# Crystals that contain scandium and their band gaps

Listed below are 15 crystals that contain scandium together with their band gaps. These values were obtained from calculations with PBE performed in FLEUR MaX-R8.1. The atomic positions and cell shapes were taken from an earlier relaxation with r2SCAN. The mean atomic mass given in the table was not a result of the calculations but followed directly from the chemical formula.

```
crystal                 band gap (eV)  mean atomic mass (u)
ScAl3O6 (Cm)                     4.14                  22.2
Sc3AlO6 (R-3)                    4.09                  25.8
Sc2BeP2S (P-6m2)                 0.43                  32.2
YSc2AlN4 (R3m)                   0.21                  32.7
ScGaN2 (P4/mmm)                  0.00                  35.7
Sc3InN4 (I4/mmm)                 0.65                  38.2
YSc3InN5 (Imm2)                  0.59                  40.9
Y3Sc2InN6 (Cm)                   0.50                  46.3
YSc2In2N5 (I4/mmm)               0.36                  47.8
ScCu2 (I4/mmm)                   0.00                  57.3
ScZn2Ru (Heusler)                0.00                  69.2
ScRuGe2 (Heusler)                0.00                  72.8
NaSc2AgTe2Se2 (P4/mmm)           0.00                  79.2
Sc2GeTe2Se2 (I-4m2)              0.41                  82.2
ScCd2 (cubic Laves)              0.00                  89.9
```

On the whole, the mean atomic mass decreased as the band gap increased, so that crystals with a larger band gap mostly had a lower mean atomic mass. An exception to this tendency was Sc2GeTe2Se2: its band gap was larger than that of ScGaN2 (0.41 eV against 0.00 eV), yet its mean atomic mass was higher (82.2 u against 35.7 u). A further exception was Y3Sc2InN6, which had a larger band gap than YSc2AlN4 (0.50 eV against 0.21 eV), yet its mean atomic mass of 46.3 u was higher than that of YSc2AlN4, at 32.7 u.